Computed minimum direct gap and ionisation energy for films with (110) faces

What follows is a table of 12 films with (110) faces with their minimum direct gap and ionisation energy, each value calculated with TPSS in VASP. For the structures, I took the ones previously relaxed with PBE.

| crystal | crystal structure | film | minimum direct gap (eV) | ionisation energy (eV) |
|---|---|---|---|---|
| SiC(110) | zinc blende | 13.9 Å, H-capped | 1.7 | 5.101 |
| InAs(110) | zinc blende | 13.1 Å | 0.6 | 4.872 |
| MgSiN2(110) | I-42d | 4.9 Å | 2.3 | 4.992 |
| Li2BrCl(110) | P4/mmm | 21.4 Å | 5.6 | 6.930 |
| SiS2(110) | I-42d | 7.6 Å | 2.5 | 6.849 |
| GaSb(110) | zinc blende | 8.8 Å | 0.9 | 4.539 |
| Li3Sb(110) | Fm-3m | 18.5 Å | 1.0 | 3.922 |
| RbAu(110) | CsCl type | 11.9 Å | 1.0 | 3.479 |
| Cs2PtBr6(110) | – | 8 Å, Br at the surface | 1.8 | 6.458 |
| NbN(110) | I4_1md | 5.1 Å | 0.3 | 2.858 |
| HgSe(110) | zinc blende | 11.1 Å | 0.4 | 5.344 |
| Cs2PtI2Br4(110) | – | 8 Å, I at the surface | 1.2 | 5.806 |

The minimum direct gap and the ionisation energy broadly go together here, so that a larger minimum direct gap usually comes with a higher ionisation energy. An example that does not follow the pattern is Li3Sb(110), whose minimum direct gap of 1.0 eV exceeds the 0.4 eV of HgSe(110), while the ionisation energy of Li3Sb(110) (3.922 eV) is lower than that of HgSe(110) (5.344 eV). The 3 crystals that contain bromine have a mean minimum direct gap of 2.9 eV, while the others average 1.2 eV. Of all the crystals in the table, Li2BrCl(110) has the largest minimum direct gap, at 5.6 eV, while NbN(110) has the smallest, at 0.3 eV.